## Table of formation energy, density and volume per atom for crystals of space group R-3m that contain nitrogen

Listed here are 14 crystals of space group R-3m that contain nitrogen together with their formation energy, density and volume per atom, as calculated in VASP at the r2SCAN level. The mean atomic mass is not a calculated result but follows directly from the formula.

| crystal | formation energy (eV/atom) | density (g/cm³) | volume per atom (Å³) | mean atomic mass (u) |
|---|---|---|---|---|
| Si3Ge3N8 | -0.64 | 5.387 | 9.120 | 30 |
| Li4NF | -1.30 | 1.708 | 9.843 | 10 |
| Ti3Nb2N5 | -1.65 | 6.625 | 10.013 | 40 |
| WMoN2 | 0.04 | 12.566 | 10.169 | 77 |
| Ta2Nb3N5 | -1.09 | 11.009 | 10.720 | 71 |
| TiGeN2 | -0.56 | 5.634 | 10.942 | 37 |
| Hf3Nb2N5 | -1.66 | 11.750 | 11.183 | 79 |
| Zr3Nb2N5 | -1.65 | 7.643 | 11.504 | 53 |
| ZrTaCN | -1.26 | 10.570 | 11.711 | 75 |
| CaHfN2 | -1.89 | 7.894 | 12.967 | 62 |
| Y3AlN4 | -1.71 | 5.564 | 13.048 | 44 |
| Li4IN | -0.80 | 3.010 | 15.511 | 28 |
| CdGeN2 | 0.67 | 5.392 | 16.404 | 53 |
| CaSnN2 | 0.00 | 4.010 | 19.338 | 47 |

- The density shows no obvious dependence on the volume per atom across the table.
- The density follows from the mean atomic mass over the volume per atom. For mass in u and volume in Å³, the factor 1.6605 converts the result to g/cm³.
- Of the crystals listed, CaSnN2 has the largest volume per atom (19.338 Å³) and Si3Ge3N8 the smallest (9.120 Å³).
- Going down the group for one element, as in Ti3Nb2N5 10.013 Å³, Zr3Nb2N5 11.504 Å³, Hf3Nb2N5 11.183 Å³, the volume per atom changes direction along the way.